For 12 crystals of space group I4/mmm that contain oxygen, the mean nearest-neighbour distance, density and minimum direct gap were calculated with PBEsol in Quantum ESPRESSO and are given below. Unlike the other columns, the mean atomic mass does not come from the calculations but from the formula.

| crystal | mean nearest-neighbour distance (Å) | mean atomic mass (u) | density (g/cm³) | minimum direct gap (eV) |
|---|---|---|---|---|
| Ba5Se4O | 3.036 | 101.85 | 5.16 | 1.4 |
| Ba2ZrO4 | 2.245 | 61.41 | 6.12 | 3.2 |
| Sr2HfO4 | 2.144 | 59.68 | 6.65 | 3.8 |
| Ba3Y2O5F2 | 2.375 | 58.98 | 5.50 | 3.7 |
| Ba4ZrHfTi2O12 | 2.175 | 55.34 | 6.78 | 2.4 |
| K2SrTa2O7 | 2.138 | 53.31 | 6.21 | 2.5 |
| Ca5Se4O | 2.672 | 53.23 | 3.80 | 1.7 |
| Sr2ZrO4 | 2.154 | 47.21 | 5.16 | 3.3 |
| WMoO6 | 1.876 | 46.97 | 5.69 | 0.2 |
| Mg3Cd2O5 | 2.159 | 37.77 | 5.63 | 2.1 |
| NaCuO | 2.002 | 34.18 | 3.79 | 1.4 |
| Ca2ZrO4 | 2.081 | 33.63 | 3.93 | 3.3 |

Of all entries, the mean nearest-neighbour distance is largest for Ba5Se4O, at 3.036 Å, and smallest for WMoO6, at 1.876 Å. Crystals with a larger mean nearest-neighbour distance tend to have a higher mean atomic mass as well. The trend does not hold for Ca5Se4O compared with Sr2HfO4. With a mean nearest-neighbour distance of 2.672 Å against 2.144 Å, Ca5Se4O still has the lower mean atomic mass, 53.23 u against 59.68 u. Within one group, the mean nearest-neighbour distance rises with each heavier member of the series Ca2ZrO4 2.081 Å, Sr2ZrO4 2.154 Å, Ba2ZrO4 2.245 Å.